## Overview of the calculated work function and density of states near the Fermi level of films with (110) faces

Calculations with PBE in CP2K were carried out for 11 films with (110) faces. The resulting work function and density of states near the Fermi level are summarized in the table. Prior to these calculations, the structures were relaxed with PBEsol.

| crystal | crystal structure | film | work function (eV) | DOS within 0.2 eV of the Fermi level (states/eV per atom) |
|---|---|---|---|---|
| AlIr(110) | CsCl type | 12.7 Å | 5.1 | 0.28 |
| TaReTe2S2(110) | Imm2 | 15.3 Å | 4.7 | 0.45 |
| CoNiB2(110) | Amm2 | 6.2 Å | 5.3 | 0.48 |
| TiN(110) | rock salt | 5.9 Å | 3.2 | 0.48 |
| NbC(110) | rock salt | 7.9 Å | 3.8 | 0.51 |
| Sn(110) | I4_1/amd | 4.1 Å | 4.6 | 0.56 |
| Al2NiRu(110) | – | 10 Å, Al at the surface | 4.9 | 0.56 |
| Ti3Co2NiSi3(110) | Amm2 | 3.5 Å | 3.9 | 0.73 |
| GaFe3(110) | Fm-3m | 4.0 Å | 4.5 | 0.95 |
| Hf2Pd(110) | I4/mmm | 4.6 Å | 4.0 | 1.23 |
| Ta2V(110) | I4/mmm | 9.0 Å | 4.9 | 1.42 |

The work function and the density of states near the Fermi level do not appear to be related in any systematic way here. The work function is largest for CoNiB2(110) (5.3 eV) and smallest for TiN(110) (3.2 eV).